Minimum direct gap and lattice parameter a across crystals of space group P4mm

Using the unnamed code with r2SCAN+rVV10, we calculated the minimum direct gap and lattice parameter a of 9 crystals of space group P4mm. The table summarises these values. The mean atomic mass follows from the formula and does not depend on the calculations.

| crystal | mean atomic mass (u) | minimum direct gap (eV) | a (Å) |
|---|---|---|---|
| ZnSnO2 | 54.02 | 2.18 | 3.82 |
| SrSnO2 | 59.58 | 1.66 | 4.07 |
| GeSnPb2F8 | 63.14 | 3.87 | 4.20 |
| BaSrTi2O6 | 41.67 | 2.30 | 5.57 |
| ZnGeO2 | 42.50 | 2.17 | 3.70 |
| GePbSe2 | 109.44 | 0.85 | 5.05 |
| ZnPbO2 | 76.14 | 2.10 | 3.95 |
| CdPbO2 | 87.90 | 0.93 | 4.21 |
| CaTi2SnO6 | 35.05 | 2.67 | 3.80 |

For the minimum direct gap, the two extremes are GeSnPb2F8, at 3.87 eV, and GePbSe2, at 0.85 eV. There is a general tendency for the mean atomic mass to be lower in crystals whose minimum direct gap is larger.

Compare GeSnPb2F8 with ZnGeO2. Although the minimum direct gap of GeSnPb2F8 (3.87 eV) is larger than that of ZnGeO2 (2.17 eV), the mean atomic mass of GeSnPb2F8 (63.14 u) is higher than that of ZnGeO2 (42.50 u). The mean minimum direct gap is 2.60 eV among the 4 crystals that contain tin and 1.67 eV among the rest. The series ZnGeO2 2.17 eV, ZnSnO2 2.18 eV, ZnPbO2 2.10 eV changes only one element, taken from successive rows of one group. The minimum direct gap goes up at some steps and down at others.